### A table of mean nearest-neighbour distance, minimum direct gap and ionisation energy for films with (001) faces

Using CP2K with PBE+D3, we obtained the mean nearest-neighbour distance, minimum direct gap and ionisation energy of 11 films with (001) faces, listed below.

\begin{tabular}{lrrrrr}
\hline
crystal & crystal structure & film & mean nearest-neighbour distance (Å) & minimum direct gap (eV) & ionisation energy (eV) \\
\hline
KF(001) & rock salt & 8.1 Å & 2.6924 & 5.23 & 5.91 \\
KI(001) & – & 10 Å, K at the surface & 3.4967 & 4.05 & 5.77 \\
Rb2KI3(001) & – & 10 Å, Rb at the surface & 3.4961 & 4.03 & 5.47 \\
MgO(001) & – & 8 Å, Mg at the surface & 2.0810 & 3.91 & 5.37 \\
MgZnO2(001) & – & 8 Å, Zn at the surface & 2.0810 & 2.70 & 4.80 \\
CaSe(001) & rock salt & 5.9 Å & 2.9392 & 2.60 & 5.02 \\
GeO2(001) & P4\_12\_12 & 5.4 Å & 1.7153 & 2.10 & 7.95 \\
AlNO4(001) & P2\_1 & 7.9 Å & 1.4011 & 1.65 & 8.28 \\
MgCdO2(001) & – & 8 Å, Cd at the surface & 2.0936 & 1.12 & 2.77 \\
TeO2(001) & P4\_32\_12 & 5.6 Å & 1.9602 & 0.99 & 6.30 \\
SnO2(001) & rutile & 9.6 Å & 2.0326 & 0.41 & 6.56 \\
\hline
\end{tabular}

Crystals with a larger mean nearest-neighbour distance tend to have a larger minimum direct gap as well. Compare SnO2(001) and AlNO4(001): the mean nearest-neighbour distance is larger for SnO2(001) (2.0326 Å against 1.4011 Å), while the minimum direct gap of SnO2(001) is smaller (0.41 eV against 1.65 eV). We see the same departure for Rb2KI3(001) compared with KF(001). The mean nearest-neighbour distance is larger for Rb2KI3(001) (3.4961 Å against 2.6924 Å), yet the minimum direct gap is smaller for Rb2KI3(001) (4.03 eV against 5.23 eV). MgO(001) and MgCdO2(001) have nearly the same mean nearest-neighbour distance (2.0810 Å and 2.0936 Å) but clearly different minimum direct gaps (3.91 eV and 1.12 eV). The mean minimum direct gap comes to 4.44 eV across the 3 crystals that contain potassium, and to 1.94 eV across the others.